# The Debye temperature and mean nearest-neighbour distance of crystals of space group Pm-3m that contain fluorine

We look at the Debye temperature and mean nearest-neighbour distance of 11 crystals of space group Pm-3m that contain fluorine. The numbers are calculated, not measured. The method is PBEsol, and the program is VASP.

| crystal | elastic Debye temperature (K) | mean nearest-neighbour distance (Å) |
|---|---|---|
| SrCd3F8 | 316 | 2.3638 |
| Sr3PbF8 | 321 | 2.5049 |
| SrPb3F8 | 251 | 2.5192 |
| K3SF | 300 | 2.7057 |
| K3SeF | 267 | 2.7468 |
| K3TeF | 240 | 2.8273 |
| K4BrF3 | 258 | 2.9042 |
| Rb4ClF3 | 207 | 2.9761 |
| Rb4BrF3 | 189 | 3.0539 |
| Cs4H3F | 158 | 3.0723 |
| K4I3F | 150 | 3.4009 |

Crystals with a higher Debye temperature mostly have a smaller mean nearest-neighbour distance. This is a tendency, not a strict rule. K3SeF and SrPb3F8 do not fit the tendency. K3SeF has a higher Debye temperature (267 K, against 251 K for SrPb3F8). Its mean nearest-neighbour distance is larger all the same (2.7468 Å, against 2.5192 Å). Down one group, in the series K3SF 2.7057 Å, K3SeF 2.7468 Å, K3TeF 2.8273 Å, the mean nearest-neighbour distance increases steadily. The largest mean nearest-neighbour distance in the table is that of K4I3F. The smallest is that of SrCd3F8.